Crystals that contain cobalt: calculated degree of spin polarisation near the Fermi level, density of states near the Fermi level and net spin moment per atom

The table below gives the degree of spin polarisation near the Fermi level, density of states near the Fermi level and net spin moment per atom for 13 crystals that contain cobalt. All values were obtained from PBEsol calculations carried out in SIESTA. The structures entering the calculations were taken from an earlier relaxation with LDA.

\begin{tabular}{lrrr}
\hline
crystal & degree of spin polarisation (\%) & DOS within 0.2 eV of the Fermi level (states/eV per atom) & net moment per atom (μB) \\
\hline
TiIn2CoO6 (P-6m2) & 61.62 & 0.34 & 0.122 \\
Ca2FeCoO6 (Fm-3m) & 60.34 & 0.37 & 0.536 \\
Ba2FeCoO6 (Fm-3m) & 58.70 & 0.46 & 0.611 \\
FeCoPb2O6 (Fm-3m) & 9.80 & 0.58 & 0.512 \\
YFe2CoH6 (Amm2) & 43.38 & 0.62 & 0.312 \\
MnCoAgSn (F-43m) & 38.36 & 0.81 & 1.059 \\
CrCoAs (P4/nmm) & 63.19 & 0.94 & 0.702 \\
Co3Pd4 (C2/m) & 73.77 & 0.98 & 0.989 \\
AlCo2Mo (Heusler) & 12.94 & 1.05 & 0.563 \\
CoAg (WC type) & 74.18 & 1.17 & 0.849 \\
CoNi2Pd3 (C2/m) & 75.31 & 1.26 & 0.720 \\
CoNi4PdPt2 (Pmmm) & 58.43 & 1.32 & 0.685 \\
CoRh (Cmmm) & 47.52 & 1.65 & 1.176 \\
\hline
\end{tabular}

A larger net spin moment per atom is, for most of the crystals, accompanied by a higher density of states near the Fermi level. For MnCoAgSn and CoNi4PdPt2 the trend is reversed: MnCoAgSn has the larger net spin moment per atom of the two (1.059 μB against 0.685 μB), while its density of states near the Fermi level is lower (0.81 states/eV per atom against 1.32 states/eV per atom).